Below are 8 crystals that contain arsenic. The density and volume per atom shown for them are PBE+SOC results from the unnamed code. One column is different. The mean atomic mass comes from the formula, not from the calculations.

```
crystal    structure  mean atomic mass (u)  density (g/cm³)  volume per atom (Å³)
NbAs       rock salt                 83.91            7.594                 18.35
InAs       rock salt                 94.87            6.613                 23.82
GaAs            Imm2                 72.32            6.201                 19.37
GaAs            Pmm2                 72.32            6.038                 19.89
GaAs         WC type                 72.32            5.803                 20.69
InAs     zinc blende                 94.87            5.323                 29.59
BAs      zinc blende                 42.87            5.121                 13.90
GaAs     zinc blende                 72.32            5.071                 23.68
```

- In the table, InAs (zinc blende) has the largest volume per atom. That value is 29.59 Å³. At the other end sits BAs, with 13.90 Å³.
- Put the mean atomic mass next to the volume per atom. Where the mean atomic mass is higher, the volume per atom is mostly larger as well.
- Compare NbAs with GaAs (WC type). The mean atomic mass is 83.91 u for NbAs and 72.32 u for GaAs (WC type). The volume per atom is 18.35 Å³ for NbAs and 20.69 Å³ for GaAs (WC type). So here the trend breaks, since the volume per atom of NbAs is smaller.